This table collects the band gaps of 7 crystals of three elements. The values come from PBE calculations carried out in VASP 6.6.1. The geometries come from an earlier relaxation with PBE+D3(BJ). Unlike the other columns, the mean atomic mass requires no calculation, only the formula.

```
crystal          band gap (eV)  mean atomic mass (u)
ZrSnTe4 (P2/m)            0.00                 120.1
W2Se3S (Cm)               0.84                 106.1
Mo2Se3S (P-3m1)           0.49                  76.8
ZrSeS (P6_3mc)            0.00                  67.4
VBiS4 (P-6m2)             0.00                  64.7
AlB3As4 (P-6m2)           0.54                  44.9
AlB3P4 (P-6m2)            0.71                  22.9
```

Sorting by band gap gives no consistent order in mean atomic mass.